**Minimum direct gaps: calculated values for crystals that contain silicon**

This table gives calculated values of the minimum direct gaps for 11 crystals that contain silicon, obtained with DD-RSH-CAM in VASP. The structures were not relaxed with the method used here but were obtained earlier with HSE06. No calculation is involved in the mean atomic mass, which follows from the composition given by the formula.

| crystal | structure | minimum direct gap (eV) | mean atomic mass (u) |
|---|---|---|---|
| MgSiAs2 | I-42d | 1.84 | 50.6 |
| Cd4SiGeO8 | P2/m | 3.25 | 48.5 |
| SiGe | zinc blende | 2.40 | 50.4 |
| TiSiO4 | I-4m2 | 5.48 | 23.3 |
| ZnSiN2 | Pna2_1 | 5.89 | 30.4 |
| SiO2 | P4_12_12 | 10.84 | 20.0 |
| Sr2SiO4 | I4/mmm | 7.78 | 38.2 |
| CaSiO3 | cubic perovskite | 8.44 | 23.2 |
| Mg2SiSnAs4 | I-4 | 1.77 | 61.9 |
| CaSiAs2 | I-42d | 2.05 | 54.5 |
| MgSiO3 | Cmcm | 9.04 | 20.1 |

Crystals with a higher mean atomic mass tend to have a smaller minimum direct gap. Sr2SiO4 and TiSiO4 run against this tendency. Although the mean atomic mass of Sr2SiO4 is higher, 38.2 u as against 23.3 u, its minimum direct gap (7.78 eV) is larger than that of TiSiO4 (5.48 eV).